**Table of maximum shift of a host atom and outward shift of the neighbours for point defects in crystals that contain silicon**

The table lists the maximum shift of a host atom and outward shift of the neighbours of 15 point defects in crystals that contain silicon, as calculated with PET-OMAD-S in UPET.

| crystal | crystal structure | defect | max. shift of a host atom (Å) | mean outward shift of neighbours (Å) |
|---|---|---|---|---|
| Ti3NbSi4 | Pmmm | Si-on-Ti antisite (site 2 of 3), cell of 32 atoms | 0.16 | −0.003 |
| Si7Ge | R3 | Ge-on-Si antisite (site 2 of 3), cell of 32 atoms | 0.08 | 0.049 |
| Si7Ge4Sn | Cm | Sn-on-Si antisite (site 1 of 7), cell of 24 atoms | 0.21 | 0.151 |
| Si5GeC6 | P3m1 | Ge-on-Si antisite (site 4 of 5), cell of 48 atoms | 0.06 | 0.056 |
| NbAlSiC | R3m | Al-on-Si antisite, cell of 28 atoms | 0.06 | −0.011 |
| Si4Ge3 | Cm | Si-on-Ge antisite (site 1 of 6), cell of 28 atoms | 0.04 | −0.036 |
| Si5GeN8 | I-4 | Ge-on-Si antisite (site 1 of 2), cell of 56 atoms | 0.09 | 0.083 |
| SiGe | P3m1 | Si vacancy (site 2 of 4), cell of 31 atoms | 0.59 | −0.253 |
| Ta2W2Si5Ge3 | Pm | Ge-on-Si antisite (site 4 of 5), cell of 24 atoms | 0.03 | 0.021 |
| Ru4SiGe3 | R3 | Si vacancy, cell of 31 atoms | 0.13 | 0.037 |
| Y2Pt2SiTe | R3m | Pt-on-Te antisite, cell of 24 atoms | 0.14 | 0.030 |
| WSiC2 | P3m1 | W-on-Si antisite (site 1 of 2), cell of 32 atoms | 0.31 | 0.095 |
| Si2Pb | P3m1 | Si vacancy (site 6 of 8), cell of 35 atoms | 0.58 | −0.577 |
| Si2GeSn | P3m1 | Si-on-Ge antisite, cell of 36 atoms | 0.04 | −0.038 |
| Ti3WSi8 | Amm2 | Ti vacancy (site 2 of 2), cell of 35 atoms | 0.20 | −0.105 |

Among these crystals, the outward shift of the neighbours of the Sn-on-Si antisite in Si7Ge4Sn is the largest, at 0.151 Å. That of the Si vacancy in Si2Pb is the smallest, at −0.577 Å. No clear connection between the outward shift of the neighbours and the maximum shift of a host atom can be seen among these crystals.